### Crystals of space group Immm compared by Debye temperature, density and Young's modulus

The following table gives calculated Debye temperature, density and Young's modulus for 21 crystals of space group Immm. The calculations used PET-OMAD-S and were carried out in UPET.

| crystal | elastic Debye temperature (K) | density (g/cm³) | Young's modulus (GPa) |
|---|---|---|---|
| WGe3O8 | 616.2 | 7.24 | 294.8 |
| La3SeS2 | 210.7 | 6.08 | 56.3 |
| HfTa2C3 | 499.6 | 14.12 | 408.2 |
| Hf3SiO8 | 520.6 | 8.56 | 272.1 |
| VPd2 | 402.4 | 10.55 | 233.5 |
| WSi3O8 | 813.0 | 6.24 | 403.3 |
| Zr2TiN3 | 653.0 | 6.84 | 334.1 |
| LaY2Se3 | 229.4 | 6.28 | 67.0 |
| Li9BiSb2 | 290.8 | 4.08 | 52.2 |
| HfSn3O8 | 438.2 | 7.48 | 183.2 |
| Pb5SeS4 | 197.1 | 7.86 | 63.4 |
| W3GeO8 | 429.2 | 9.72 | 210.0 |
| YIn2N3 | 484.1 | 7.58 | 228.5 |
| WSn3O8 | 453.1 | 7.51 | 191.4 |
| KC | 227.1 | 1.67 | 17.9 |
| NbPd2 | 365.4 | 11.09 | 216.5 |
| MgPb2TeSe2 | 207.2 | 7.35 | 66.3 |
| La2YS3 | 279.1 | 5.56 | 84.5 |
| Ag5Br2Cl3 | 144.4 | 6.30 | 25.1 |
| SiGe3O8 | 785.1 | 5.74 | 351.1 |
| Ta2AlGe | 303.2 | 11.67 | 164.9 |

Sorting by Debye temperature and by Young's modulus gives broadly similar orders, since crystals with a higher Debye temperature tend to have a higher Young's modulus. A counterexample: Zr2TiN3 (Debye temperature 653.0 K, Young's modulus 334.1 GPa) and HfTa2C3 (Debye temperature 499.6 K, Young's modulus 408.2 GPa). The Debye temperature of Zr2TiN3 is higher, yet its Young's modulus is lower. Of the crystals listed, WSi3O8 has the highest Debye temperature (813.0 K) and Ag5Br2Cl3 has the lowest Debye temperature (144.4 K). For WSi3O8 813.0 K, WGe3O8 616.2 K, WSn3O8 453.1 K, where only one element changes down a group of the periodic table, the Debye temperature decreases throughout.